The table below lists the maximum shift of a host atom, density of states near the Fermi level and defect formation energy of 17 point defects in crystals that contain scandium. All values were calculated with PBEsol in the unnamed code.

| crystal | crystal structure | defect | max. shift of a host atom (Å) | DOS within 0.4 eV of the Fermi level (states/eV per atom) | defect formation energy (eV) |
|---|---|---|---|---|---|
| Y2Sc3N5 | R-3m | N interstitial, cell of 41 atoms | 0.627 | 0.098 | 2.607 |
| Sc3TiN4 | Pm-3m | Sc vacancy, cell of 31 atoms | 0.189 | 0.106 | 6.921 |
| Sc5As4Se | I4/m | Sc vacancy (next to 5 As and 1 Se), cell of 29 atoms | 0.045 | 0.205 | 4.263 |
| ScAl3 | Cu3Au type | N interstitial, cell of 33 atoms | 0.113 | 0.354 | -0.706 |
| Sc4InN3 | P6_3/mmc | Sc-on-In antisite, cell of 48 atoms | 0.069 | 0.386 | 1.562 |
| Sc8ZrN6 | R-3 | Sc vacancy (6-fold site), cell of 29 atoms | 0.160 | 0.389 | 4.708 |
| Sc4Ir7Si6 | Im-3m | He interstitial, cell of 35 atoms | 0.618 | 0.409 | 2.555 |
| ScAgSn | P-62m | Sc vacancy, cell of 26 atoms | 0.312 | 0.419 | 2.689 |
| Sc8N5 | R-3m | Sc vacancy (site 1 of 4), cell of 51 atoms | 0.126 | 0.489 | 3.787 |
| ScZrHg6 | P-6m2 | Sc-on-Hg antisite (site 1 of 2), cell of 24 atoms | 0.177 | 0.599 | -0.301 |
| LiSc2Co | Heusler | Li-on-Sc antisite, cell of 32 atoms | 0.119 | 0.687 | 1.127 |
| LaScPd6 | P4/mmm | Sc vacancy, cell of 31 atoms | 0.071 | 0.709 | 5.371 |
| ScNi2 | cubic Laves | Ni-on-Sc antisite, cell of 24 atoms | 0.249 | 0.835 | -0.547 |
| Sc7P3 | P6_3mc | Sc interstitial, cell of 41 atoms | 0.679 | 0.993 | 3.060 |
| Sc6In2O | Fm-3m | In interstitial, cell of 37 atoms | 1.252 | 0.998 | 3.024 |
| MgSc | CsCl type | Mg-on-Sc antisite, cell of 32 atoms | 0.020 | 1.073 | 0.062 |
| Sc8Se | P-62m | Sc vacancy (12-fold site), cell of 26 atoms | 0.122 | 1.256 | 1.588 |

In this table the defect formation energy and the density of states near the Fermi level show no clear relation to each other. The Sc-on-In antisite in Sc4InN3 and the Sc vacancy in Sc8Se are almost equal in defect formation energy, at 1.562 eV and 1.588 eV. In density of states near the Fermi level they are clearly apart, at 0.386 states/eV per atom and 1.256 states/eV per atom.

Defect energies are given for neutral defects, with atoms exchanged with the pure elements.